**Calculated surface energy, ionisation energy, mean nearest-neighbour distance and minimum direct gap of films with (110) faces**

All surface energy, ionisation energy, mean nearest-neighbour distance and minimum direct gap values in the following table come from PBE calculations in VASP. The table covers 13 films with (110) faces.

```json
[
  {"crystal": "SiO2(110)", "crystal structure": "I-42d", "film": "10.7 Å", "surface energy (J/m²)": 1.9, "ionisation energy (eV)": 8.16, "mean nearest-neighbour distance (Å)": 1.602, "minimum direct gap (eV)": 3.690},
  {"crystal": "LiCl(110)", "crystal structure": "rock salt", "film": "20.0 Å", "surface energy (J/m²)": 0.3, "ionisation energy (eV)": 6.78, "mean nearest-neighbour distance (Å)": 2.490, "minimum direct gap (eV)": 5.197},
  {"crystal": "K2NaCl3(110)", "crystal structure": "I4/mmm", "film": "9.3 Å", "surface energy (J/m²)": 0.1, "ionisation energy (eV)": 6.24, "mean nearest-neighbour distance (Å)": 2.924, "minimum direct gap (eV)": 4.808},
  {"crystal": "KCl(110)", "crystal structure": "CsCl type", "film": "13.6 Å", "surface energy (J/m²)": 0.2, "ionisation energy (eV)": 5.57, "mean nearest-neighbour distance (Å)": 3.289, "minimum direct gap (eV)": 4.221},
  {"crystal": "GaN(110)", "crystal structure": "zinc blende", "film": "4.8 Å", "surface energy (J/m²)": 1.8, "ionisation energy (eV)": 5.56, "mean nearest-neighbour distance (Å)": 1.892, "minimum direct gap (eV)": 1.700},
  {"crystal": "AlN(110)", "crystal structure": "zinc blende", "film": "7.8 Å", "surface energy (J/m²)": 2.2, "ionisation energy (eV)": 5.45, "mean nearest-neighbour distance (Å)": 1.851, "minimum direct gap (eV)": 2.667},
  {"crystal": "Ga2AsP(110)", "crystal structure": "Pmc2_1", "film": "3.4 Å", "surface energy (J/m²)": 0.4, "ionisation energy (eV)": 5.43, "mean nearest-neighbour distance (Å)": 2.352, "minimum direct gap (eV)": 2.114},
  {"crystal": "Rb2BrCl(110)", "crystal structure": "P4/mmm", "film": "11.6 Å", "surface energy (J/m²)": 0.1, "ionisation energy (eV)": 5.37, "mean nearest-neighbour distance (Å)": 3.454, "minimum direct gap (eV)": 3.855},
  {"crystal": "CdSiAs2(110)", "crystal structure": "I-42d", "film": "4.2 Å", "surface energy (J/m²)": 0.4, "ionisation energy (eV)": 5.36, "mean nearest-neighbour distance (Å)": 2.388, "minimum direct gap (eV)": 1.036},
  {"crystal": "LaOF(110)", "crystal structure": "half-Heusler", "film": "4.1 Å", "surface energy (J/m²)": 0.5, "ionisation energy (eV)": 5.32, "mean nearest-neighbour distance (Å)": 2.295, "minimum direct gap (eV)": 4.166},
  {"crystal": "KI(110)", "crystal structure": "CsCl type", "film": "6.1 Å", "surface energy (J/m²)": 0.1, "ionisation energy (eV)": 5.11, "mean nearest-neighbour distance (Å)": 3.640, "minimum direct gap (eV)": 3.123},
  {"crystal": "InAlN2(110)", "crystal structure": "I-42d", "film": "5.0 Å", "surface energy (J/m²)": 1.7, "ionisation energy (eV)": 4.98, "mean nearest-neighbour distance (Å)": 1.900, "minimum direct gap (eV)": 0.713},
  {"crystal": "TiCoSb(110)", "crystal structure": "half-Heusler", "film": "10.4 Å", "surface energy (J/m²)": 1.7, "ionisation energy (eV)": 4.30, "mean nearest-neighbour distance (Å)": 2.458, "minimum direct gap (eV)": 0.215}
]
```

As a rule, where the minimum direct gap is larger, the ionisation energy is higher too. Not every pair fits. The ionisation energy of LaOF(110) is lower than that of GaN(110) (5.32 eV against 5.56 eV), although the minimum direct gap of LaOF(110) is larger (4.166 eV against 1.700 eV). I also find an exception in KCl(110) and SiO2(110). With a larger minimum direct gap than SiO2(110) (4.221 eV versus 3.690 eV), KCl(110) still has a lower ionisation energy, 5.57 eV versus 8.16 eV. The ionisation energy ranges from 4.30 eV for TiCoSb(110) up to 8.16 eV for SiO2(110).